Calculations with PBE in SIESTA 5.4.2 gave the effective hole mass, band gap and formation energy shown below for 15 crystals of four elements. The mean atomic mass is given for reference. It comes from the formula, not from the calculations. Band gaps calculated with PBE are usually smaller than measured ones.

```
crystal	hole mass (mₑ)	mean atomic mass (u)	band gap (eV)	formation energy (eV/atom)
AlGaInAs3 (Imm2)	0.1	72.7	0.40	-0.358
Zn3CdTe3S (Pm)	0.2	90.4	0.89	-0.451
Al4SbAsP2 (Amm2)	0.3	45.8	0.55	-0.438
HgPb3SeS3 (Pm)	0.3	124.7	0.52	-0.506
YScInN3 (Cmcm)	0.4	48.5	0.92	-1.263
Sc3AlInN5 (R3m)	0.6	34.7	0.89	-1.465
ZnPb4Te3S2 (Cm)	0.9	134.1	0.86	-0.411
BaLi2SnSe4 (P-42c)	1.1	73.2	0.67	-1.086
AgHgAsS3 (Cc)	1.1	79.9	1.30	-0.201
Hf2SiGeO8 (Cmmm)	1.7	48.8	1.29	-2.666
Y4CdAs4S (R3m)	1.8	80.0	1.12	-0.984
Hf2SiGeO8 (Cmm2)	2.1	48.8	2.44	-2.660
Sc2TaNbO8 (Cmmm)	2.1	41.0	2.10	-3.157
Mg4TiSiO8 (F-43m)	2.3	21.5	4.49	-2.837
LuYV2O8 (I-4m2)	4.6	41.1	2.84	-3.064
```

Crystals with a larger band gap mostly have a larger effective hole mass as well. The tendency does not hold for YScInN3 and BaLi2SnSe4. Although YScInN3 has the larger band gap, 0.92 eV against 0.67 eV, its effective hole mass of 0.4 mₑ is smaller than the 1.1 mₑ of BaLi2SnSe4. Another deviation occurs between AgHgAsS3 and Y4CdAs4S. The band gap is larger for AgHgAsS3 (1.30 eV) than for Y4CdAs4S (1.12 eV), whereas the effective hole mass is smaller for AgHgAsS3 (1.1 mₑ) than for Y4CdAs4S (1.8 mₑ). Mean effective hole mass: 2.6 mₑ for the 5 crystals that contain oxygen, 0.7 mₑ for the rest.